### Crystals that contain phosphorus, with band gap, density of states near the Fermi level and mean nearest-neighbour distance

Listed: band gap, density of states near the Fermi level and mean nearest-neighbour distance of 8 crystals that contain phosphorus, computed with r2SCAN in VASP 6.6.1.

```
crystal     structure  band gap (eV)  DOS within 0.2 eV of the Fermi level (states/eV per atom)  mean nearest-neighbour distance (Å)
FeP         NiAs type           0.00                                                      0.808                                2.275
AlMo4P2C        P-3m1           0.00                                                      0.687                                2.334
ZrHf2PC           R3m           0.00                                                      0.741                                2.399
WP          rock salt           0.00                                                      0.968                                2.472
Li4PbP2          R-3m           0.00                                                      0.306                                2.532
Ga3AsP2         P-3m1           0.00                                                      0.415                                2.555
Al4Bi2SbP        P3m1           0.00                                                      0.025                                2.593
BiP3Te4Se2       Imm2           0.00                                                      0.459                                2.778
```

A tendency is seen: as the mean nearest-neighbour distance rises, the density of states near the Fermi level mostly falls. Compare WP (mean nearest-neighbour distance 2.472 Å, density of states near the Fermi level 0.968 states/eV per atom) with AlMo4P2C (mean nearest-neighbour distance 2.334 Å, density of states near the Fermi level 0.687 states/eV per atom). WP has the larger mean nearest-neighbour distance, yet the higher density of states near the Fermi level.

Another exception is given by BiP3Te4Se2 and Li4PbP2. The mean nearest-neighbour distance of BiP3Te4Se2 is larger, at 2.778 Å against 2.532 Å, but its density of states near the Fermi level of 0.459 states/eV per atom is higher than that of Li4PbP2, which is 0.306 states/eV per atom. BiP3Te4Se2 has the largest mean nearest-neighbour distance in the table, at 2.778 Å. FeP has the smallest, at 2.275 Å.